For 9 crystals that contain aluminium, the formation energy and volume per atom were calculated with PBEsol, using GPAW 26.7.0. The results are given in the table below. The mean atomic mass is given by the formula of each crystal and does not come from the calculations.

| crystal | structure | mean atomic mass (u) | formation energy (eV/atom) | volume per atom (Å³) |
|---|---|---|---|---|
| AlGaBi2 | P3m1 | 128.67 | 0.0748 | 31.764 |
| AlSb | I-4m2 | 74.37 | 0.0479 | 22.605 |
| TaAl | P3m1 | 103.97 | -0.0133 | 17.076 |
| Al5Mo | P6_322 | 38.48 | -0.2425 | 15.200 |
| Ti2Al12WMo | I4/mmm | 43.71 | -0.3199 | 15.129 |
| Al5Co | R-3c | 32.31 | -0.0781 | 14.354 |
| Ti3Al3C4 | P3m1 | 27.26 | -0.2265 | 12.152 |
| BaAl2PbO6 | P4/mmm | 49.45 | -2.2103 | 11.205 |
| Al4CdCuO8 | F-43m | 29.42 | -2.3700 | 10.086 |

Among these crystals, the formation energy of AlGaBi2 is the highest, at 0.0748 eV/atom. That of Al4CdCuO8 is the lowest, at -2.3700 eV/atom. The table shows a tendency for the volume per atom to be larger in crystals whose formation energy is higher. An exception is found in Al5Co and Al5Mo: although the formation energy of Al5Co is higher (-0.0781 eV/atom against -0.2425 eV/atom), its volume per atom is smaller than that of Al5Mo (14.354 Å³ against 15.200 Å³). A further exception is Ti3Al3C4. Its formation energy of -0.2265 eV/atom is higher than the -0.3199 eV/atom of Ti2Al12WMo, yet its volume per atom, 12.152 Å³, is smaller than that of Ti2Al12WMo (15.129 Å³).